### Crystals of space group R3m: density, band gap and effective electron mass from calculation

Using VASP at the r2SCAN level, the density, band gap and effective electron mass were worked out for 7 crystals of space group R3m, as the table shows. Unlike the other columns, the mean atomic mass required no calculation beyond the formula.

```
crystal      density (g/cm³)  mean atomic mass (u)  band gap (eV)  electron mass (mₑ)
Mg2Zn2CdO5             4.879                 37.18          1.042                0.27
MgAlIn3CdS8            4.135                 54.62          2.224                0.45
CaAlSbS                2.996                 55.22          1.696                0.81
Zn2HgS3                5.484                 71.25          1.114                0.14
Sn2AsP                 4.308                 85.83          0.952                0.41
ZnCd3Te3Se             5.620                108.05          0.852                0.10
CdSnTe2                5.007                121.58          0.808                0.46
```

Where the density was higher, the effective electron mass was usually smaller. Not every pair followed this tendency. CdSnTe2 had the higher density (5.007 g/cm³ against 4.308 g/cm³ for Sn2AsP), yet its effective electron mass was larger: 0.46 mₑ against 0.41 mₑ. The effective electron mass ranged from 0.10 mₑ for ZnCd3Te3Se to 0.81 mₑ for CaAlSbS. For the 3 crystals that contain zinc, the average effective electron mass was 0.17 mₑ. The remaining crystals averaged 0.53 mₑ.